Calculated values of density, band gap and mean nearest-neighbour distance across crystals that contain lead

Using PBEsol+D3(BJ) as implemented in VASP, we computed the density, band gap and mean nearest-neighbour distance of 10 crystals that contain lead. The table below summarizes these values.

```
crystal              structure  density (g/cm³)  band gap (eV)  mean nearest-neighbour distance (Å)
Cs2Pb2Br3Cl3              R-3m             4.68          1.433                                3.057
Si2PbC3                   Imm2             6.74          0.654                                1.927
SiGe2Pb3                  P3m1             7.24          0.000                                2.695
SiSnPb8                     Cm             8.18          0.000                                2.824
Hg3PbTe4                 P-43m             7.56          0.000                                2.840
CsNaPb2Br6              P4/mmm             4.50          1.308                                3.117
Ge7Pb                     Pmm2             6.08          0.000                                2.477
GePb3C2                   P3m1             8.96          0.000                                2.364
Cd3PbTe4                 P-43m             6.08          0.414                                2.833
CsPbI3        cubic perovskite             5.17          0.999                                3.325
```

For the 3 crystals that contain caesium, the mean band gap comes to 1.247 eV, against 0.153 eV for all others. The band gap and the density largely run against each other, so a larger band gap mostly comes with a lower density. Compare Si2PbC3 with Ge7Pb. The band gap is larger for Si2PbC3 (0.654 eV against 0.000 eV), but the density of Si2PbC3 is higher (6.74 g/cm³ against 6.08 g/cm³).